Calculated lattice thermal conductivity at 300 K and heat capacity at 300 K for crystals of space group P3m1 that contain sulfur

The following 12 crystals of space group P3m1 that contain sulfur were calculated with PBEsol in VASP 6.6.1, and the table reports their lattice thermal conductivity at 300 K and heat capacity at 300 K.

| crystal | lattice thermal conductivity at 300 K (W/(m K)) | isobaric heat capacity at 300 K (J/(K·mol of atoms)) |
|---|---|---|
| MgCd2S3 | 10 | 22.8 |
| BeCdSeS | 13 | 22.3 |
| MgZnSeS | 11 | 22.9 |
| ZnCd2S3 | 9 | 23.0 |
| MgCdS2 | 12 | 22.6 |
| MgCdSeS | 9 | 23.1 |
| Zn2BeS3 | 23 | 21.4 |
| Zn2CdS3 | 11 | 22.8 |
| ZnCdSeS | 10 | 23.5 |
| Cd2SeS | 8 | 23.7 |
| MgZn2S3 | 17 | 22.4 |
| Zn2TeS | 9 | 23.6 |

The heat capacities at 300 K range from 21.4 J/(K·mol of atoms) for Zn2BeS3 to 23.7 J/(K·mol of atoms) for Cd2SeS. Taken as a whole, the entries with a higher lattice thermal conductivity at 300 K show a lower heat capacity at 300 K in most cases. The trend does not hold for ZnCdSeS and ZnCd2S3. Although the lattice thermal conductivity at 300 K of ZnCdSeS is higher (10 W/(m K) compared with 9 W/(m K)), its heat capacity at 300 K of 23.5 J/(K·mol of atoms) is higher than the 23.0 J/(K·mol of atoms) of ZnCd2S3.